This entry records calculated distance to the site's neighbours, change in volume per atom and substitution energy for 6 point defects in crystals that contain bromine. All values were obtained with SevenNet-0+D3(BJ) as implemented in SevenNet.

| crystal | crystal structure | defect | mean distance to neighbours (Å) | change in volume (%) | substitution energy (eV) |
|---|---|---|---|---|---|
| RbBr | Immm | Ca-doped, +3% biaxial strain in the (110) plane, cell of 32 atoms | 2.97 | -0.88 | -0.9 |
| BiSBr | Pnma | Sn-doped, cell of 24 atoms | 2.86 | 0.02 | 0.1 |
| AuBr | P4_2/ncm | S-doped, +1.2% biaxial strain in the (001) plane, cell of 32 atoms | 2.31 | -0.55 | 0.9 |
| BaBr2 | Pnma | I-doped, cell of 24 atoms | 3.54 | 1.11 | 0.5 |
| Bi2BrClO2 | Imma | Cd-doped, cell of 24 atoms | 2.38 | 0.27 | 1.4 |
| Ta2PdBr3N3 | Cm | Te-doped, cell of 27 atoms | 2.81 | 0.13 | 1.2 |

The substitution energy ranges from -0.9 eV for Ca-doped RbBr to 1.4 eV for Cd-doped Bi2BrClO2. There is a general tendency for the substitution energy to be lower in crystals whose distance to the site's neighbours is larger. The tendency does not hold for I-doped BaBr2 and Ca-doped RbBr. Although the distance to the site's neighbours of I-doped BaBr2 is larger (3.54 Å, compared with 2.97 Å), its substitution energy of 0.5 eV is higher than the -0.9 eV of Ca-doped RbBr.